Computed ionisation energy, electron affinity and energy above the bulk: sheets that contain cadmium

For this exercise we took 16 sheets that contain cadmium and calculated their ionisation energy, electron affinity and energy above the bulk with PBE+D3(BJ), using Quantum ESPRESSO. The results are in the table.

<table>
<tr><th>crystal</th><th>form</th><th>ionisation energy (eV)</th><th>electron affinity (eV)</th><th>energy above the bulk (J/m²)</th></tr>
<tr><td>In2Cd2O5</td><td>2 layers</td><td>7.636</td><td>6.96</td><td>0.39</td></tr>
<tr><td>CdGeI6</td><td>2 layers</td><td>5.996</td><td>5.85</td><td>0.21</td></tr>
<tr><td>CdGeCl6</td><td>single layer</td><td>7.715</td><td>5.13</td><td>0.17</td></tr>
<tr><td>Cd2HgCl6</td><td>2 layers</td><td>7.662</td><td>4.96</td><td>0.20</td></tr>
<tr><td>CdSbSe3</td><td>single layer</td><td>5.700</td><td>4.81</td><td>0.35</td></tr>
<tr><td>CdCl2</td><td>3 layers</td><td>7.965</td><td>4.27</td><td>0.20</td></tr>
<tr><td>CaCdI4</td><td>4 layers</td><td>6.449</td><td>4.11</td><td>0.22</td></tr>
<tr><td>CdI2</td><td>4 layers</td><td>6.242</td><td>3.99</td><td>0.24</td></tr>
<tr><td>CaCdCl4</td><td>single layer</td><td>8.059</td><td>3.95</td><td>0.19</td></tr>
<tr><td>CdGeI4</td><td>3 layers</td><td>5.817</td><td>3.95</td><td>0.23</td></tr>
<tr><td>CdPbI4</td><td>2 layers</td><td>6.104</td><td>3.93</td><td>0.22</td></tr>
<tr><td>ZnCdCl4</td><td>2 layers</td><td>7.831</td><td>3.93</td><td>0.21</td></tr>
<tr><td>Cd2AsI</td><td>single layer</td><td>4.216</td><td>3.89</td><td>0.27</td></tr>
<tr><td>ZnCd2Cl6</td><td>single layer</td><td>7.907</td><td>3.86</td><td>0.19</td></tr>
<tr><td>MgCdCl4</td><td>2 layers</td><td>7.943</td><td>3.74</td><td>0.20</td></tr>
<tr><td>CdPb3O4</td><td>2 layers</td><td>4.061</td><td>2.63</td><td>0.44</td></tr>
</table>

As a rule, a higher energy above the bulk went along with a lower ionisation energy in this table. The rule was a tendency, and it had exceptions. The trend breaks for In2Cd2O5 and CdGeI6. Although the energy above the bulk of In2Cd2O5 is higher (0.39 J/m², compared with 0.21 J/m² for CdGeI6), the ionisation energy of In2Cd2O5 is higher (7.636 eV, compared with 5.996 eV). The ionisation energy was highest for CaCdCl4 at 8.059 eV and lowest for CdPb3O4 at 4.061 eV.